The following table collects the calculated band gap, ionisation energy and electron affinity of 9 films that contain aluminium. The calculations were carried out in Quantum ESPRESSO 7.5 at the WC level. Before these calculations, the structures were relaxed with PBE.

```
crystal           crystal structure                    film  band gap (eV)  ionisation energy (eV)  electron affinity (eV)
AlP(110)                zinc blende                   5.8 Å          0.371                     5.6                    5.20
Al2TeC(11-20)                     –  7 Å, Te at the surface          0.781                     4.7                    3.94
Al2Rh4S9(0001)                    –  8 Å, Al at the surface          0.791                     6.1                    5.28
Al4TeSeC2(11-20)                  –  7 Å, Se at the surface          0.900                     5.0                    4.07
Al3AsP2(010)                   Imm2                  11.8 Å          1.013                     5.5                    4.47
Al2GaP3(11-20)                 P3m1                   7.8 Å          1.289                     5.6                    4.34
Al5As4P(11-20)                  R3m                   4.0 Å          1.953                     5.7                    3.77
ScAlN2(11-20)                  P3m1                  10.0 Å          2.212                     4.3                    2.07
AlPO4(001)                     P2_1                   4.5 Å          5.516                     8.3                    2.74
```

A larger band gap goes, as a rule, with a smaller electron affinity. Of Al3AsP2(010) and Al2TeC(11-20), it is Al3AsP2(010) that has the larger band gap (1.013 eV, against 0.781 eV for Al2TeC(11-20)). Its electron affinity, however, is larger: 4.47 eV against 3.94 eV. With respect to the band gap, the extremes are AlPO4(001) at 5.516 eV and AlP(110) at 0.371 eV.